Below are the effective electron mass and minimum direct gap of 8 crystals that contain selenium. They were calculated with GPAW, using r2SCAN. These calculations started from structures that had already been relaxed with PBE. The column for mean atomic mass was derived from the chemical formula, not calculated.

```
crystal   structure  electron mass (mₑ)  mean atomic mass (u)  minimum direct gap (eV)
Mg3Se2S        P3m1               0.238                    44                     3.26
Mg4ZnSe5       I4/m               0.343                    56                     1.86
Zn2SeS         P3m1               0.158                    60                     1.95
Ge4Se5S3         C2               1.162                    65                     2.25
ZnSnSeS        P3m1               0.427                    74                     1.44
In2SeS       Pmn2_1               0.358                    85                     1.79
ZnPbSeS        P3m1               0.396                    96                     1.86
SnPbTeSe        R3m               0.132                   133                     0.41
```

At 3.26 eV, Mg3Se2S showed the largest minimum direct gap of the table. SnPbTeSe showed the smallest minimum direct gap, at 0.41 eV. Crystals with a higher mean atomic mass mostly had a smaller minimum direct gap. Ge4Se5S3 and Mg4ZnSe5 did not follow this tendency. Ge4Se5S3 had the higher mean atomic mass of the two (65 u against 56 u), but its minimum direct gap of 2.25 eV was larger than the 1.86 eV of Mg4ZnSe5.